### Volume per atom and density for crystals of four elements

Here we look at 6 crystals of four elements. Their volume per atom and density were calculated with MACE-MPA-0, using MACE, and are collected in the table. The mean atomic mass is not a result of the calculations. It follows directly from the chemical formula.

```
crystal             volume per atom (Å³)  mean atomic mass (u)  density (g/cm³)
LaTaSi2O8 (I-4)                     11.0                    42            6.366
Ni2PtTeO6 (R3)                      11.8                    54            7.530
HfTi2GeO8 (C222)                    12.1                    40            5.418
Al2NiCuRu2 (P4mm)                   12.9                    63            8.109
Ba2ZrNbO6 (P4/mmm)                  14.9                    55            6.195
YNbCoAu (Amm2)                      19.1                   109            9.516
```

On the whole, a higher mean atomic mass goes with a higher density in this table. Check Ba2ZrNbO6 and LaTaSi2O8 for yourself. Ba2ZrNbO6 has the higher mean atomic mass (55 u, against 42 u for LaTaSi2O8), yet its density (6.195 g/cm³) is lower than that of LaTaSi2O8 (6.366 g/cm³).

Two quantities fix the density: the mean atomic mass and the volume per atom. Their ratio, with u and Å³ as units and multiplied by 1.6605, gives the density in g/cm³. Looking down the density column, the largest value belongs to YNbCoAu (9.516 g/cm³) and the smallest to HfTi2GeO8 (5.418 g/cm³).